### Summary of defect formation energy, outward shift of the neighbours and maximum shift of a host atom for point defects in crystals that contain arsenic

For 14 point defects in crystals that contain arsenic, the defect formation energy, outward shift of the neighbours and maximum shift of a host atom were calculated with PBEsol in GPAW 26.7.0. The results are given in the following table.

```
crystal       crystal structure                                                                      defect  defect formation energy (eV)  mean outward shift of neighbours (Å)  max. shift of a host atom (Å)
Ga2AsP                      R3m                                          As-on-P antisite, cell of 28 atoms                          0.12                                  0.06                          0.062
Ga2SbAs                     R3m                                         As-on-Sb antisite, cell of 28 atoms                         -0.42                                 -0.13                          0.130
RbZn4As3                 P4/mmm                           Zn-on-As antisite (4-fold site), cell of 32 atoms                          1.96                                  0.01                          0.163
Al5GaAs6                   Pmm2                                  Al vacancy (site 1 of 3), cell of 23 atoms                          3.92                                 -0.18                          0.291
AlIn5As6                   P3m1                           As-on-In antisite (site 5 of 5), cell of 36 atoms                          1.61                                 -0.02                          0.030
AlGa4As5                    I-4                                         Al-on-Ga antisite, cell of 30 atoms                         -0.23                                 -0.01                          0.005
GaAlAs2                    P3m1                                  As vacancy (site 1 of 6), cell of 47 atoms                          3.55                                 -0.23                          0.617
Al2AsP                    P-4m2                                          As-on-P antisite, cell of 32 atoms                          0.28                                  0.06                          0.064
Ca2AuAs                    Immm  Au-on-Ca antisite, −3% biaxial strain in the (110) plane, cell of 32 atoms                          2.14                                 -0.07                          0.177
Al2Ga3In2As7                 Cm                        As vacancy (next to 3 Al and 1 In), cell of 27 atoms                          3.20                                 -0.25                          1.006
Al2SbAs                      Cm                           Sb-on-Al antisite (site 4 of 6), cell of 24 atoms                          1.72                                  0.23                          0.771
Sr2AgPtAs2                P-6m2                                         Pt-on-Ag antisite, cell of 24 atoms                         -0.58                                 -0.06                          0.058
AlGa2As3                   Imm2                                                Ga vacancy, cell of 29 atoms                          3.52                                 -0.28                          0.313
GaAs                       Pa-3                                                As vacancy, cell of 31 atoms                          2.02                                 -0.35                          0.950
```

The largest maximum shift of a host atom in the table belongs to the As vacancy in Al2Ga3In2As7 (1.006 Å). The smallest belongs to the Al-on-Ga antisite in AlGa4As5 (0.005 Å). A tendency is apparent: where the maximum shift of a host atom is larger, the defect formation energy is usually higher as well. The tendency is not followed by the As-on-Sb antisite in Ga2SbAs and the As-on-In antisite in AlIn5As6. Here the As-on-Sb antisite in Ga2SbAs has the larger maximum shift of a host atom, 0.130 Å compared with 0.030 Å, while its defect formation energy of -0.42 eV is lower than the value of 1.61 eV for the As-on-In antisite in AlIn5As6. Only neutral defects are considered here. Atoms added or removed are exchanged with the pure elements.